We calculated the minimum direct gaps of 8 crystals of space group P3m1 with r2SCAN+D3(BJ), using GPAW 26.7.0. The results are collected in the table. All structures come from a preceding relaxation carried out with r2SCAN. One column, the mean atomic mass, comes from the formula rather than from the calculations.

| crystal | minimum direct gap (eV) | mean atomic mass (u) |
|---|---|---|
| AlGa2P3 | 2.426 | 43.23 |
| Ga5InP6 | 1.534 | 54.11 |
| Ga3AsP2 | 1.754 | 57.67 |
| Zn2SeS | 2.007 | 60.45 |
| Al2SbAs | 0.883 | 62.66 |
| AlGa2As3 | 1.306 | 65.20 |
| Ga5InAs6 | 0.485 | 76.08 |
| GaIn2SbP2 | 0.427 | 80.51 |

No crystal in the table exceeds the minimum direct gap of AlGa2P3, which is 2.426 eV, and none falls below that of GaIn2SbP2, which is 0.427 eV. Crystals with a higher mean atomic mass mostly have a smaller minimum direct gap.

The tendency does not hold for Zn2SeS and Ga5InP6. With 60.45 u against 54.11 u, Zn2SeS has the higher mean atomic mass, but with 2.007 eV against 1.534 eV, its minimum direct gap is larger. The mean minimum direct gap is 0.815 eV for the 3 crystals that contain indium and 1.675 eV for all others.